**Calculated ionisation energy and electron affinity of films that contain titanium**

For 8 films that contain titanium, the ionisation energy and electron affinity were calculated with LDA in GPAW, and the results are collected in the table. The crystal structures had been relaxed with PBE before these calculations.

```
crystal         crystal structure    film  ionisation energy (eV)  electron affinity (eV)
TiPtSi2(100)               Pmn2_1   3.6 Å                     4.1                    4.06
TiPtSiGe(100)              Pmn2_1   3.7 Å                     4.4                    4.31
TiHgN2(11-20)                P3m1   3.4 Å                     4.8                    3.18
TiSnPb2O6(100)               I4/m  11.4 Å                     6.3                    4.33
MgTi2O5(001)                 Cmcm  15.2 Å                     6.5                    4.51
Rb2TiCl6(111)               Fm-3m   5.9 Å                     7.0                    4.76
HfTiO4(100)                 I-4m2   7.8 Å                     7.2                    4.31
TiO2(10-11)                P3_121   7.8 Å                     8.2                    5.00
```

On the whole, the ionisation energy and the electron affinity rise together: where the ionisation energy is higher, the electron affinity is mostly larger too. HfTiO4(100) and MgTi2O5(001) go against this tendency. The ionisation energy of HfTiO4(100) is higher (7.2 eV against 6.5 eV), while its electron affinity is smaller: 4.31 eV against 4.51 eV. Of the crystals in the table, TiO2(10-11) has the largest electron affinity at 5.00 eV, and TiHgN2(11-20) has the smallest, at 3.18 eV. The 4 crystals that contain oxygen have a mean electron affinity of 4.54 eV, compared with 4.08 eV for the others.